The mean nearest-neighbour distance, Young's modulus and elastic constant C33 in this table rest on calculations with PET-OMat-S in UPET and cover 7 crystals of space group R3m.

```
crystal     mean nearest-neighbour distance (Å)  Young's modulus (GPa)  C33 (GPa)
TiAl2Ag                                    2.81                     96     209.26
Al3GaSb3As                                 2.61                     75     105.51
Co2Cu2Ag                                   2.55                    137     234.32
Mg5SeS4                                    2.48                     48      84.47
WMoC                                       2.13                    290     482.26
ZrHfAl4C5                                  2.09                    315     365.06
B2PN                                       1.69                    434     587.55
```

A higher Young's modulus generally goes along with a higher elastic constant C33 in this table, although the trend is not strict. Compared with WMoC, ZrHfAl4C5 has a higher Young's modulus (315 GPa against 290 GPa) and still an elastic constant C33 that is lower (365.06 GPa against 482.26 GPa). The elastic constant C33 ranges from 84.47 GPa for Mg5SeS4 to 587.55 GPa for B2PN.